Table of density of states near the Fermi level, change in volume per atom and distance to the site's neighbours for point defects in crystals that contain antimony

Included here are 6 point defects in crystals that contain antimony, each with its density of states near the Fermi level, change in volume per atom and distance to the site's neighbours. The calculations were carried out in VASP 6.6.1 at the LDA level.

```
crystal      crystal structure                                                               defect  DOS within 0.4 eV of the Fermi level (states/eV per atom)  change in volume (%)  mean distance to neighbours (Å)
Ga3SbAsP                  P3m1                                           Be-doped, cell of 24 atoms                                                      0.089                -2.905                            2.323
GaInSbAs                   R3m  P-doped, +1.5% biaxial strain in the (0001) plane, cell of 28 atoms                                                      0.119                -0.345                            2.516
Al2In2Sb3As                R3m                                           Pb-doped, cell of 32 atoms                                                      0.120                 1.107                            2.870
Ag2Au2PdSb               P-4m2                                                               25% Cd                                                      0.425                 1.065                            2.809
BaZrAg2Sb4                P4mm                                            W-doped, cell of 32 atoms                                                      0.430                -0.815                            3.137
Zr5SiSb3              P6_3/mcm                                                             8.33% Sn                                                      0.448                 0.091                            3.156
```

The largest distance to the site's neighbours in the table belongs to Zr5SiSb3 with 8.33% Sn (3.156 Å), and the smallest to Be-doped Ga3SbAsP (2.323 Å). Sorting the table by distance to the site's neighbours shows that the density of states near the Fermi level is mostly higher where the distance to the site's neighbours is larger, though not in every case.

Pb-doped Al2In2Sb3As and Ag2Au2PdSb with 25% Cd go against this tendency. The distance to the site's neighbours of Pb-doped Al2In2Sb3As is larger (2.870 Å compared with 2.809 Å), but its density of states near the Fermi level, at 0.120 states/eV per atom, is lower than the 0.425 states/eV per atom of Ag2Au2PdSb with 25% Cd. The mean distance to the site's neighbours is 2.570 Å for the 3 crystals that contain arsenic and 3.034 Å for those that do not.